Computed minimum direct gaps for crystals of two elements

I've put the minimum direct gaps of 13 crystals of two elements into the table below. The figures come from r2SCANh calculations run in VASP. Bear in mind that the structures were relaxed with a different method, PBEsol, before these runs. The mean atomic mass follows from the formula alone and needs no calculation of this kind.

| crystal | mean atomic mass (u) | minimum direct gap (eV) |
|---|---|---|
| HfO2 (Pbcn) | 70.16 | 6.2 |
| RbBr (CsCl type) | 82.69 | 5.8 |
| TiO2 (P6_3/mmc) | 26.62 | 4.6 |
| GeO2 (P3_121) | 34.88 | 5.1 |
| Si3N4 (P6_3/m) | 20.04 | 6.0 |
| AlSb (zinc blende) | 74.37 | 2.6 |
| CaCl2 (fluorite) | 36.99 | 6.2 |
| TiO2 (P3_121) | 26.62 | 4.8 |
| KI (CsCl type) | 83.00 | 5.0 |
| GeO2 (P3_221) | 34.88 | 5.1 |
| Lu2O3 (P-3m1) | 79.59 | 5.5 |
| Si2Ge (Imm2) | 42.93 | 1.8 |
| V2O5 (Pmmn) | 25.98 | 3.2 |

I can't see any clear relation between mean atomic mass and minimum direct gap in this table.